### Density, maximum zone-centre phonon frequency without LO shift and elastic constant C44 for crystals of space group I4_1md: calculated values

Below, the density, maximum zone-centre phonon frequency without LO shift and elastic constant C44 are listed for 10 crystals of space group I4_1md. These values were obtained from calculations with SevenNet-l3i5 in SevenNet.

| crystal | density (g/cm³) | max. phonon at Γ, no LO shift (cm⁻¹) | C44 (GPa) |
|---|---|---|---|
| NbAs | 7.806 | 245.5 | 74 |
| TiMoN | 7.136 | 572.2 | 73 |
| HfNbO4 | 7.384 | 691.9 | 56 |
| InIrO4 | 8.412 | 704.2 | 64 |
| GaIrO4 | 8.408 | 707.1 | 92 |
| CrFeB2 | 6.488 | 756.5 | 142 |
| AlIrO4 | 7.750 | 791.6 | 119 |
| HfGeO4 | 7.726 | 808.1 | 107 |
| TiSiO4 | 4.146 | 841.5 | 140 |
| SiCO4 | 2.949 | 2542.8 | 113 |

The elastic constant C44 is highest for CrFeB2 (142 GPa) and lowest for HfNbO4 (56 GPa). Where the maximum zone-centre phonon frequency without LO shift is higher, the elastic constant C44 is mostly higher too. Against this tendency, SiCO4 has a higher maximum zone-centre phonon frequency without LO shift than CrFeB2 (2542.8 cm⁻¹ against 756.5 cm⁻¹) and still a lower elastic constant C44 (113 GPa against 142 GPa). The tendency is also broken by HfNbO4 and NbAs. Although a higher maximum zone-centre phonon frequency without LO shift is found for HfNbO4 (691.9 cm⁻¹, compared with 245.5 cm⁻¹ for NbAs), its elastic constant C44, 56 GPa, is lower than the 74 GPa of NbAs.